**The ionisation energy, band gap and mean nearest-neighbour distance of single layers**

The table below lists the ionisation energy, band gap and mean nearest-neighbour distance of 7 single layers, as calculated with r2SCAN in VASP 6.6.1.

| crystal | ionisation energy (eV) | band gap (eV) | mean nearest-neighbour distance (Å) |
|---|---|---|---|
| TlF | 6.1 | 4.1 | 2.43 |
| W3Te2S4 | 5.3 | 1.6 | 2.48 |
| BAs | 5.1 | 1.0 | 1.94 |
| HfSn2Se6 | 6.2 | 0.7 | 2.69 |
| CdPSe3 | 6.1 | 1.4 | 2.35 |
| Cr2AsPS8 | 6.2 | 0.9 | 2.15 |
| MoO3 | 8.9 | 2.0 | 1.76 |

Of the crystals in the table, TlF had the largest band gap, at 4.1 eV, and HfSn2Se6 the smallest, at 0.7 eV. Across these crystals, the mean nearest-neighbour distance varied without any evident pattern with respect to the band gap.